### Volume per atom and density of crystals that contain sodium

Calculations with PET-OMAD-S in UPET give the volume per atom and density shown here. The set holds 9 crystals that contain sodium. The formula fixes the mean atomic mass. It is not an output of the calculations.

\begin{tabular}{lrrrr}
\hline
crystal & structure & volume per atom (Å³) & mean atomic mass (u) & density (g/cm³) \\
\hline
NaCd & Pmmn & 23.9 & 67.7 & 4.700 \\
Na3I2Br & P4/mmm & 29.5 & 67.1 & 3.772 \\
Na3AgBr4 & Pm-3m & 24.9 & 62.1 & 4.139 \\
NaLi4Ag3S4 & P-43m & 17.6 & 41.9 & 3.955 \\
Na2Zn2S3 & P2\_1/c & 21.1 & 39.0 & 3.069 \\
Na2TeO3 & Pma2 & 15.6 & 36.9 & 3.921 \\
Na4IF3 & Pm-3m & 20.0 & 34.5 & 2.869 \\
NaLiCl2 & R-3m & 19.1 & 25.2 & 2.197 \\
NaLiSiH6 & F-43m & 9.6 & 7.1 & 1.228 \\
\hline
\end{tabular}

At the top of the range is Na3I2Br, with the largest volume per atom: 29.5 Å³. At the bottom is NaLiSiH6, with 9.6 Å³. Mean atomic mass and volume per atom tend to move together. Where the mean atomic mass is higher, the volume per atom is mostly larger.

Take NaLi4Ag3S4 and Na4IF3. NaLi4Ag3S4 has the higher mean atomic mass, 41.9 u against 34.5 u. But its volume per atom is smaller, 17.6 Å³ against 20.0 Å³. The 3 crystals that contain lithium have a mean volume per atom of 15.4 Å³. The others average 22.5 Å³.